In GPAW 26.7.0, with LDA, the band gaps were calculated for 6 crystals of space group P6_3mc that contain sulfur, and the table reports the results. Before these calculations, all structures were relaxed with PBE+D3(BJ). Unlike the other columns, the mean atomic mass comes from the formula rather than from the calculations.

```
crystal  band gap (eV)  mean atomic mass (u)
WSeS             0.758                 98.29
HfS2             0.815                 80.87
GaInS2           0.762                 62.17
TiSeS            0.000                 52.97
ZrS2             0.690                 51.78
TiS2             0.000                 37.33
```

Crystals with a larger band gap mostly have a higher mean atomic mass as well. An exception is HfS2 against WSeS: HfS2 has the larger band gap of the two (0.815 eV against 0.758 eV), yet its mean atomic mass of 80.87 u is lower than that of WSeS (98.29 u). Along the series TiS2 0.000 eV, ZrS2 0.690 eV, HfS2 0.815 eV, where one element moves down its group, the band gap rises at each step. Consider WSeS and GaInS2: the band gaps are nearly equal, 0.758 eV and 0.762 eV, but the mean atomic masses are 98.29 u and 62.17 u.

Usually, LDA gives band gaps that are smaller than those measured.